## Volume per atom and density for a set of crystals of space group C2

This table gives the volume per atom and density of 11 crystals of space group C2, as obtained from SevenNet-l3i5 calculations carried out in SevenNet 0.13.0. The mean atomic mass in the table is not a result of the calculations. It follows directly from the chemical formula.

```json
[
  {"crystal": "SiO2", "volume per atom (Å³)": 17.5, "mean atomic mass (u)": 20, "density (g/cm³)": 1.9},
  {"crystal": "Si2SnCO8", "volume per atom (Å³)": 12.8, "mean atomic mass (u)": 26, "density (g/cm³)": 3.4},
  {"crystal": "Sc3InSi4O14", "volume per atom (Å³)": 12.0, "mean atomic mass (u)": 27, "density (g/cm³)": 3.7},
  {"crystal": "NaLiTaNbO6", "volume per atom (Å³)": 13.5, "mean atomic mass (u)": 40, "density (g/cm³)": 4.9},
  {"crystal": "Ga3In2N5", "volume per atom (Å³)": 13.4, "mean atomic mass (u)": 51, "density (g/cm³)": 6.3},
  {"crystal": "Sr3Cu2PbO6", "volume per atom (Å³)": 15.0, "mean atomic mass (u)": 58, "density (g/cm³)": 6.4},
  {"crystal": "Zn4Si3GeAs8", "volume per atom (Å³)": 22.8, "mean atomic mass (u)": 64, "density (g/cm³)": 4.6},
  {"crystal": "Si5Ge6Pb", "volume per atom (Å³)": 23.3, "mean atomic mass (u)": 65, "density (g/cm³)": 4.6},
  {"crystal": "Cu5Au3O4", "volume per atom (Å³)": 14.5, "mean atomic mass (u)": 81, "density (g/cm³)": 9.3},
  {"crystal": "Ta3WSi2", "volume per atom (Å³)": 15.8, "mean atomic mass (u)": 130, "density (g/cm³)": 13.7},
  {"crystal": "Pb6Te3Se2S", "volume per atom (Å³)": 32.2, "mean atomic mass (u)": 151, "density (g/cm³)": 7.8}
]
```

At the two ends of the range in density are Ta3WSi2, with 13.7 g/cm³, and SiO2, with 1.9 g/cm³. Looking down the table, one sees that the mean atomic mass mostly follows the density: crystals with a higher density usually have a higher mean atomic mass.

A comparison of Ga3In2N5 with Si5Ge6Pb runs against this tendency: Ga3In2N5 has a higher density (6.3 g/cm³ against 4.6 g/cm³), and yet its mean atomic mass, 51 u, is lower than the 65 u of Si5Ge6Pb. The lower density of Si5Ge6Pb comes from the room its atoms take up: the volume per atom is 23.3 Å³, while that of Ga3In2N5 is 13.4 Å³. As density is mean atomic mass over volume per atom, this outweighs the heavier atoms of Si5Ge6Pb.